# Volume per atom and band gap of crystals that contain strontium

The volume per atom and band gap of 10 crystals that contain strontium are given below. Each value is a calculated result. The calculations used PBEsol in GPAW.

```
crystal,structure,volume per atom (Å³),band gap (eV)
SrTiO3,P4/mbm,11.9,1.9
Sr2HfMnO6,I4/m,12.2,1.4
Sr2MgMoO6,Fm-3m,12.2,2.0
SrZr2SnO6,P4/mmm,14.0,2.9
SrCa2F6,I4/mmm,14.2,7.0
Sr2ZrPbO6,Fm-3m,14.5,2.8
Sr2ZrO4,I4/mmm,15.2,3.2
Sr3SO2,P-3m1,19.8,2.2
Sr2Au2SiGe,Pmm2,24.3,0.0
SrLiSn,P6_3/mmc,27.4,0.0
```

In this table, the band gap and the volume per atom show no clear relation.